Values of minimum optical phonon frequency and bulk modulus are given for 10 crystals that contain aluminium. All were obtained from optPBE-vdW calculations performed with VASP.

| crystal | min. optical phonon at Γ (cm⁻¹) | bulk modulus (GPa) |
|---|---|---|
| Zn2AlAuTe4 (I-42m) | 27.13 | 44.36 |
| Mn2Al (I4/mmm) | 294.93 | 203.05 |
| ZnAlSbSe (R3m) | 48.58 | 47.91 |
| NaZn2AlTe4 (I-42m) | 38.42 | 34.24 |
| AlAuTe2 (I-42d) | 10.45 | 47.65 |
| NbAlO4 (P2_12_12) | 123.83 | 201.25 |
| ZnAlSeN (R3m) | 97.40 | 98.92 |
| ZnAlPSe (R3m) | 79.01 | 67.76 |
| NaAlTe2 (I-42d) | 38.25 | 22.80 |
| Zn2AlAgTe4 (I-42m) | 38.00 | 41.75 |

Mn2Al has the highest minimum optical phonon frequency in the table, 294.93 cm⁻¹. The lowest value, 10.45 cm⁻¹, belongs to AlAuTe2. Crystals with a higher bulk modulus generally have a higher minimum optical phonon frequency as well. AlAuTe2 departs from this tendency: its bulk modulus is higher than that of NaZn2AlTe4 (47.65 GPa against 34.24 GPa), yet its minimum optical phonon frequency is lower (10.45 cm⁻¹ against 38.42 cm⁻¹).